### The mean nearest-neighbour distance, density and net spin moment per atom of crystals that contain sulfur

Here are 9 crystals that contain sulfur with their mean nearest-neighbour distance, density and net spin moment per atom. Every value comes from a PBE calculation run in VASP.

| crystal | structure | mean nearest-neighbour distance (Å) | density (g/cm³) | net moment per atom (μB) |
|---|---|---|---|---|
| Sr2MgReS6 | I4/m | 2.5175 | 4.4 | 0.08 |
| YFeAsS | P4/nmm | 2.5293 | 5.3 | 0.47 |
| EuGa2Se2S2 | Pm | 2.4656 | 4.8 | 1.00 |
| Fe4Te3S | I4mm | 2.3781 | 6.0 | 0.91 |
| CdCuSeSO8 | Cm | 1.6677 | 4.3 | 0.08 |
| Rb2MnS2 | Ibam | 2.8204 | 3.2 | 1.00 |
| Hf2TiS6 | Immm | 2.5882 | 5.7 | 0.03 |
| MnSnS3 | R3 | 2.4221 | 4.2 | 0.60 |
| CoCu2SiS4 | I-42m | 2.2197 | 4.0 | 0.37 |

Knowing the net spin moment per atom of a crystal here tells you little about its density.

Keep in mind that some of these crystals exist only on paper, and calculations like these cannot show whether all of them can be made.